## Table of volume per atom, minimum optical phonon frequency and bulk modulus for crystals that contain molybdenum

For 14 crystals that contain molybdenum, the volume per atom, minimum optical phonon frequency and bulk modulus were calculated with rVV10, using the unnamed code, and are collected in the table below. The mean atomic mass is not a result of the calculations. It follows directly from the chemical formula.

```
crystal    structure  mean atomic mass (u)  volume per atom (Å³)  min. optical phonon at Γ (cm⁻¹)  bulk modulus (GPa)
W3MoO8         P-6m2                  64.6                11.715                            16.30               110.1
WMo3S8         P-6m2                  60.7                18.554                            18.48                58.2
NbWMo2S8       P-6m2                  60.4                18.902                            17.52                57.3
MoO3          P2_1/m                  36.0                12.916                            91.94                56.5
MoSe2       P6_3/mmc                  84.6                21.337                            23.77                49.7
TiMo3Se8       P-6m2                  80.6                21.663                            15.24                47.7
Mo4Te5S3        P3m1                  93.2                23.193                            16.40                46.7
WMoTe2Se2      P-6m2                 115.5                23.852                            21.59                45.7
WMoTe2S2          Cm                  99.9                22.970                            89.44                44.0
WMoTe4         P-6m2                 131.7                26.603                            21.95                40.4
WMoTe4          Pmmn                 131.7                26.614                            21.78                40.4
MoTe2            R3m                 117.0                26.657                           111.87                40.1
MoTe2       P6_3/mmc                 117.0                26.586                            22.84                40.1
WMoSe6          Amm2                  94.2                25.611                            38.06                34.8
```

The bulk modulus ranges from 34.8 GPa for WMoSe6 to 110.1 GPa for W3MoO8. Crystals with a higher bulk modulus tend to have a smaller volume per atom, though not without exception. Compare WMoTe4 (Pmmn) with WMoSe6: the bulk modulus is higher for WMoTe4 (Pmmn) (40.4 GPa) than for WMoSe6 (34.8 GPa), while the volume per atom of WMoTe4 (Pmmn) (26.614 Å³) is larger than that of WMoSe6 (25.611 Å³). This is an exception to the tendency.